We calculated the substitution energy, maximum atomic spin moment and change in volume per atom of 7 iron-doped crystals. The method was PBE, and the program was VASP. The results fill the table below.

| crystal | crystal structure | defect | substitution energy (eV) | max. spin moment of an atom (μB) | change in volume (%) |
|---|---|---|---|---|---|
| ZrTiN2 | R-3m | Fe-doped, cell of 28 atoms | 3.566 | 3.0 | 0.19 |
| MgZn3O4 | Amm2 | Fe-doped, cell of 32 atoms | 1.238 | 3.6 | 0.16 |
| Mn3Ga | Fm-3m | Fe-doped, cell of 32 atoms | 0.041 | 1.4 | -0.29 |
| Ti3Ir | Pm-3n | Fe-doped, cell of 32 atoms | 2.184 | 0.3 | -0.58 |
| Ir | fcc | Fe-doped, cell of 27 atoms | -0.267 | 2.4 | -0.66 |
| CrTe | rock salt | Fe-doped, cell of 32 atoms | 0.746 | 3.7 | -1.29 |
| PtRhO4 | Cmmm | Fe-doped, cell of 24 atoms | -2.229 | 1.3 | -2.60 |

Fe-doped ZrTiN2 has the largest change in volume per atom in the table, at 0.19 %. Fe-doped PtRhO4 has the smallest, at -2.60 %. In most cases, the crystal with the larger change in volume per atom also has the higher substitution energy. Fe-doped MgZn3O4 and Fe-doped Ti3Ir go against the trend. The change in volume per atom is 0.16 % for Fe-doped MgZn3O4 and -0.58 % for Fe-doped Ti3Ir. But the substitution energy is 1.238 eV for Fe-doped MgZn3O4 and 2.184 eV for Fe-doped Ti3Ir, so it is lower for Fe-doped MgZn3O4.

All defects here carry no charge. Their energies assume that atoms are exchanged with the pure elements.